Crystals of space group P4/mmm: net spin moments per atom

Below you find the net spin moments per atom of 20 crystals of space group P4/mmm. None of these values were measured. They were calculated with PBE in FLEUR MaX-R8.1. Before these calculations, the structures were relaxed. The method used for that step was PBEsol. The column with the mean atomic mass needs no calculation. You can get it from the formula alone.

```
crystal,net moment per atom (μB),mean atomic mass (u)
MnFe6Pt,1.97,73.14
Mn5Co4Pt,2.09,70.55
Ba2VSbO6,0.14,54.34
FeCo2Ni,1.60,58.10
CaFeO2,0.69,31.98
TiTaCo2,0.59,86.67
Fe2PdPt,1.61,103.30
MnNi6Pd,0.84,64.19
TiAlCo2,0.20,48.18
BaZrFe2O6,0.50,43.62
Mn2ZnAl,1.26,50.56
AlCo2Ag,0.53,63.18
CoCu3,0.41,62.39
MnAl4Co2Ni,0.12,42.43
FePt6Si,0.00,156.80
Mn2PdRu,0.00,79.34
TiCu2Pd,0.31,70.34
Fe3Co,2.27,56.62
MgMn3Cd2Te6,1.17,98.29
TiNi2W,0.00,87.27
```

We looked for a connection between the mean atomic mass and the net spin moment per atom. In this table, none is clearly visible. The table contains 4 crystals that contain platinum. For these, the mean net spin moment per atom comes to 1.42 μB. For all others it comes to 0.66 μB. Compare Mn5Co4Pt and TiCu2Pd. Their mean atomic mass is almost the same, 70.55 u and 70.34 u. Their net spin moment per atom is clearly different, 2.09 μB and 0.31 μB.